Elemental crystals: shear modulus, effective electron mass and Debye temperature

6 elemental crystals were calculated with PBEsol in VASP 6.6.1. The table gives their shear modulus, effective electron mass and Debye temperature.

| crystal | structure | shear modulus (GPa) | electron mass (mₑ) | elastic Debye temperature (K) |
|---|---|---|---|---|
| Se | P3_121 | 19.6 | 0.08 | 216.6 |
| Si | P6_3/mmc | 60.4 | 0.30 | 620.3 |
| Si | diamond | 61.6 | 0.26 | 624.9 |
| C | diamond | 526.0 | 0.40 | 2225.0 |
| C | P6_3/mmc | 532.8 | 0.37 | 2239.6 |
| C | Ia-3 | 533.0 | 0.43 | 2226.1 |

The effective electron mass is largest for C (Ia-3) at 0.43 mₑ and smallest for Se at 0.08 mₑ. As a rule, the entries with larger effective electron masses also show higher shear moduli. The trend breaks for Si (P6_3/mmc) and Si (diamond). Although the effective electron mass of Si (P6_3/mmc) is larger, at 0.30 mₑ against 0.26 mₑ, its shear modulus of 60.4 GPa is lower than the 61.6 GPa of Si (diamond).